### Table of calculated density and mean nearest-neighbour distance: crystals of space group R-3m that contain copper

The table lists the density and mean nearest-neighbour distance of 19 crystals of space group R-3m that contain copper, calculated with PET-OMat-S in UPET. The calculations do not produce the mean atomic mass. It comes directly from the chemical formula.

| crystal | density (g/cm³) | mean atomic mass (u) | mean nearest-neighbour distance (Å) |
|---|---|---|---|
| SrCu4As2 | 6.80 | 70.2 | 2.558 |
| MnIn2FeCu4 | 8.44 | 74.3 | 2.644 |
| Al2Cu3Ir3 | 12.29 | 102.7 | 2.538 |
| MnCu | 8.14 | 59.2 | 2.552 |
| Ni4CuAgSn2 | 9.53 | 80.5 | 2.565 |
| Li2Mn3CuO8 | 4.28 | 26.4 | 1.952 |
| Al2Co2Cu | 6.18 | 47.1 | 2.456 |
| CoCu2Ag | 9.22 | 73.5 | 2.557 |
| CoCuW4 | 14.71 | 143.0 | 2.428 |
| CaCu4As2 | 6.50 | 63.4 | 2.537 |
| CuCrO2 | 5.33 | 36.9 | 1.896 |
| Nb2Cu3Ag | 8.95 | 80.7 | 2.644 |
| LaCu2Si | 6.57 | 73.5 | 2.590 |
| NiCuRu2 | 10.55 | 81.1 | 2.583 |
| Co2Ni2Cu | 9.02 | 59.8 | 2.461 |
| Cu3Au | 11.74 | 96.9 | 2.576 |
| Co2Cu3 | 8.99 | 61.7 | 2.503 |
| BaCu4As2 | 7.07 | 77.3 | 2.580 |
| CuAuTe2 | 9.51 | 128.9 | 2.791 |

The density ranges from 4.28 g/cm³ for Li2Mn3CuO8 to 14.71 g/cm³ for CoCuW4. In general, the mean atomic mass rises with the density, although not in every case. Counter to this tendency, the mean atomic mass of Co2Ni2Cu (59.8 u) is lower than that of BaCu4As2 (77.3 u), even though the density of Co2Ni2Cu is higher (9.02 g/cm³ vs 7.07 g/cm³). The lower density of BaCu4As2 comes from the space its atoms occupy. Each takes 18.18 Å³, compared with 11.01 Å³ in Co2Ni2Cu, which outweighs the higher mean atomic mass of BaCu4As2. Another exception involves Co2Cu3 and LaCu2Si. The density of Co2Cu3 is higher than that of LaCu2Si, at 8.99 g/cm³ versus 6.57 g/cm³, but its mean atomic mass of 61.7 u is lower than the 73.5 u of LaCu2Si. Density equals the mean atomic mass over the volume per atom. For LaCu2Si the volume per atom is 18.58 Å³, for Co2Cu3 it is 11.40 Å³, and this gap is large enough that LaCu2Si ends up less dense despite its heavier atoms. The density hardly separates Ni4CuAgSn2 (9.53 g/cm³) from CuAuTe2 (9.51 g/cm³), while the mean atomic mass does: 80.5 u against 128.9 u. In the series CaCu4As2 6.50 g/cm³, SrCu4As2 6.80 g/cm³, BaCu4As2 7.07 g/cm³, one element moves down its group from entry to entry, and the density increases every time.